Crystals of space group P4/nmm: density of states near the Fermi level and mean nearest-neighbour distance

Below, the table shows the density of states near the Fermi level and mean nearest-neighbour distance of 11 crystals of space group P4/nmm, as we calculate them with LDA in CP2K 2026.2. Unlike the other columns, the mean atomic mass is not a calculated result but follows from the formula.

```
crystal,DOS within 0.2 eV of the Fermi level (states/eV per atom),mean atomic mass (u),mean nearest-neighbour distance (Å)
NaAlSi,0.142,26.02,2.709
RbMnSb,0.711,87.39,2.996
RbMnP,0.775,57.13,2.595
GeSO,0.507,40.23,2.241
Sb2Te,0.472,123.71,3.044
MoSO,0.519,48.00,2.229
Bi2Te,0.588,181.85,3.177
TiGa,0.884,58.80,2.780
As2Te,0.286,92.48,2.598
YCuAs2,0.248,75.57,2.628
ScCuAs2,0.282,64.59,2.580
```

The largest mean nearest-neighbour distance we find is that of Bi2Te, 3.177 Å, and the smallest mean nearest-neighbour distance is that of MoSO, 2.229 Å. Most crystals follow one pattern here: the higher the mean atomic mass, the larger the mean nearest-neighbour distance. ScCuAs2 does not follow this trend. Its mean atomic mass is higher than that of NaAlSi (64.59 u against 26.02 u), but its mean nearest-neighbour distance is smaller (2.580 Å against 2.709 Å). We see a steady rise of the mean nearest-neighbour distance along As2Te 2.598 Å, Sb2Te 3.044 Å, Bi2Te 3.177 Å, where each step swaps one element for the next heavier member of its group.